**Computed density and mean nearest-neighbour distance, crystals of space group Fd-3m**

Scope: 10 crystals of space group Fd-3m. Quantities: density and mean nearest-neighbour distance. Method: SevenNet-l3i5, run in SevenNet. Mean atomic mass is derived from the formula, not from the calculations.

| crystal | density (g/cm³) | mean atomic mass (u) | mean nearest-neighbour distance (Å) |
|---|---|---|---|
| SnTe2 | 5.837 | 124.6 | 2.9859 |
| LiZn | 4.090 | 36.2 | 2.6717 |
| Co3Te4 | 7.670 | 98.2 | 2.4798 |
| ScGaN2 | 5.524 | 35.7 | 2.1933 |
| Y2Zr2O7 | 5.259 | 42.9 | 2.1581 |
| Hf3N4 | 10.528 | 84.5 | 2.1187 |
| Rh2Bi2O7 | 8.695 | 66.9 | 2.0880 |
| Cd2Sb2O7 | 6.771 | 52.8 | 2.0709 |
| Ta2Mn2O7 | 6.958 | 53.1 | 2.0497 |
| Y2Mn2O7 | 5.222 | 36.3 | 2.0126 |

The mean nearest-neighbour distance ranges from 2.0126 Å for Y2Mn2O7 to 2.9859 Å for SnTe2. Sorting by mean nearest-neighbour distance gives no clear ordering of the mean atomic mass.